Each of the 13 crystals of three elements in the table was calculated with rVV10 in the unnamed code, and the rows give the resulting elastic constant C33, effective electron mass and density.

| crystal | structure | C33 (GPa) | electron mass (mₑ) | density (g/cm³) |
|---|---|---|---|---|
| MgSnO2 | P4mm | 18 | 0.53 | 4.01 |
| MgSn3O4 | P4mm | 21 | 0.50 | 5.03 |
| B6AsN5 | R32 | 32 | 0.70 | 2.67 |
| AsTeI | P3m1 | 36 | 0.89 | 5.55 |
| Ga3InS4 | P3m1 | 40 | 0.14 | 4.00 |
| GeBi2Te4 | R-3m | 45 | 0.12 | 7.00 |
| WMoTe4 | P-6m2 | 50 | 0.50 | 8.22 |
| Sc2GeTe4 | R-3m | 52 | 1.26 | 5.30 |
| MoTeSe | P-6m2 | 53 | 0.73 | 7.03 |
| WMo3Se8 | P-6m2 | 55 | 0.61 | 7.15 |
| MoTeSe | P6_3mc | 55 | 0.58 | 7.04 |
| W3MoSe8 | P-6m2 | 56 | 0.59 | 8.29 |
| ZnCN2 | R-3m | 376 | 0.63 | 3.97 |

The effective electron mass spans from 0.12 mₑ for GeBi2Te4 to 1.26 mₑ for Sc2GeTe4. Sorting by elastic constant C33 does not put the effective electron mass values into any recognisable order.